Here are distance to the site's neighbours, change in volume per atom and density of states near the Fermi level for 14 point defects in crystals that contain carbon. Every value was calculated with PBEsol, using VASP.

\begin{tabular}{lrrrrr}
\hline
crystal & crystal structure & defect & mean distance to neighbours (Å) & change in volume (\%) & DOS within 0.4 eV of the Fermi level (states/eV per atom) \\
\hline
Zr3MoC4 & R-3m & 6.25\% B & 2.3073 & 0.5 & 0.269 \\
Si3C & P3m1 & 16.7\% N & 1.9632 & 0.8 & 0.232 \\
NbWCN & Pmma & 12.5\% Mo & 2.1990 & -0.1 & 0.262 \\
Hf2CN & R-3m & 6.25\% Zr & 2.3009 & 0.3 & 0.237 \\
ScZr2CN2 & P3m1 & 12.5\% Nb & 2.2529 & -1.3 & 0.227 \\
Hf5Nb3C8 & P4/mmm & 12.5\% P & 2.4000 & 5.7 & 0.275 \\
VSiC2 & P3m1 & 12.5\% Bi & 2.3302 & 3.8 & 0.402 \\
YC2 & I4/mmm & Zr-doped, cell of 24 atoms & 2.5053 & -2.5 & 0.268 \\
Al2CS & R3m & 25\% P & 1.7763 & 0.3 & 0.197 \\
TaSiC2 & P3m1 & 5.56\% As & 2.3991 & 2.8 & 0.322 \\
Al3InC3 & P-6m2 & N-doped, cell of 28 atoms & 2.0283 & -1.0 & 0.226 \\
Hf4CN3 & Cmmm & O-doped, cell of 32 atoms & 2.3278 & 0.1 & 0.261 \\
HfTaC2 & Cm & 8.33\% N & 2.2636 & -0.4 & 0.267 \\
Si2GeC & P6\_3mc & N-doped, cell of 32 atoms & 2.0324 & 0.6 & 0.213 \\
\hline
\end{tabular}

For Al2CS with 25% P the distance to the site's neighbours is 1.7763 Å, the smallest in the set, whereas Zr-doped YC2 reaches 2.5053 Å, the largest. Crystals with a larger distance to the site's neighbours mostly have a higher density of states near the Fermi level as well, though not in every case.

An exception shows up with Zr-doped YC2, whose distance to the site's neighbours of 2.5053 Å is larger than that of VSiC2 with 12.5% Bi (2.3302 Å). Its density of states near the Fermi level, 0.268 states/eV per atom, is nonetheless lower than the 0.402 states/eV per atom of VSiC2 with 12.5% Bi. With distance to the site's neighbours values of 2.3302 Å and 2.3278 Å, VSiC2 with 12.5% Bi and O-doped Hf4CN3 are nearly matched, whereas their density of states near the Fermi level comes out at 0.402 states/eV per atom and 0.261 states/eV per atom.